**The minimum direct gaps of crystals of three elements**

The 15 crystals of three elements in the table below are compared by their minimum direct gaps, which were computed with GPAW at the LDA level. The geometries were not relaxed as part of these calculations, but had been relaxed beforehand with r2SCAN. While the other values come from the calculations, the mean atomic mass is fixed by the formula of each crystal.

```
crystal               minimum direct gap (eV)  mean atomic mass (u)
GeSnTe2 (R-3m)                           0.24                   112
SrPbO3 (I4/mcm)                          0.26                    69
Ge2Bi2Se5 (Cm)                           0.44                   106
ZnCdTe2 (Cm)                             0.62                   108
K4CdP2 (R-3m)                            0.80                    47
VCoSi (half-Heusler)                     0.97                    46
GeSnO4 (Pnc2)                            1.39                    43
CsMnI3 (P6_3/mmc)                        1.54                   114
HfSi3O8 (P2/m)                           1.68                    33
LiAlSe2 (I-42d)                          2.87                    48
K3PCl6 (Fm-3m)                           2.88                    36
Sc2Sn2O7 (C2/m)                          2.89                    40
Y4SiO8 (C2/m)                            3.50                    39
SiCO4 (I4_1md)                           5.02                    17
K2SiF6 (Fm-3m)                           7.16                    24
```

Crystals with a larger minimum direct gap tend to have a lower mean atomic mass, although this is a general tendency and not a strict rule. One exception can be seen when comparing CsMnI3 with SrPbO3. Although CsMnI3 has the larger minimum direct gap (1.54 eV against 0.26 eV), its mean atomic mass of 114 u is higher than that of SrPbO3, which is 69 u. Likewise, when LiAlSe2 is compared with GeSnO4, the minimum direct gap is larger for LiAlSe2 (2.87 eV rather than 1.39 eV), and yet its mean atomic mass is higher (48 u rather than 43 u). At 7.16 eV, the minimum direct gap of K2SiF6 is the largest in the table, whereas GeSnTe2 has the smallest minimum direct gap, with 0.24 eV.